The band gaps of crystals of four elements as calculated

For 9 crystals of four elements, the following table gives the band gaps. These values come from calculations with BEEF-vdW, carried out in VASP 6.6.1. Before these calculations, the crystal structures had been relaxed with a different method, namely HSE06. The mean atomic mass given in the table is not a result of the calculations but follows directly from the chemical formula.

```
crystal,band gap (eV),mean atomic mass (u)
AlBPN (P3m1),1.51,20.69
Ca2Ti2SO5 (Fmm2),2.32,28.79
KNaNb2O6 (P4/mmm),1.71,34.39
KNaNb2O6 (Pmma),1.70,34.39
Ca2Ti2S5O (Fmm2),0.28,35.22
Sc2In2P3F3 (C2),0.63,46.95
LaZnPO (P4/nmm),0.74,62.82
Zn4CdTe4Se (Imm2),0.98,96.33
InHgPSe (R3m),0.00,106.34
```

- Crystals with a higher mean atomic mass tend to have a smaller band gap, although this is a tendency rather than a strict rule.
- Compare Zn4CdTe4Se with Ca2Ti2S5O: Zn4CdTe4Se has the higher mean atomic mass, 96.33 u against 35.22 u, while its band gap of 0.98 eV is larger than the 0.28 eV of Ca2Ti2S5O.
- KNaNb2O6 (P4/mmm) and AlBPN also do not follow the pattern, since KNaNb2O6 (P4/mmm) has the higher mean atomic mass of the two, 34.39 u to 20.69 u, while its band gap of 1.71 eV is larger than the 1.51 eV of AlBPN.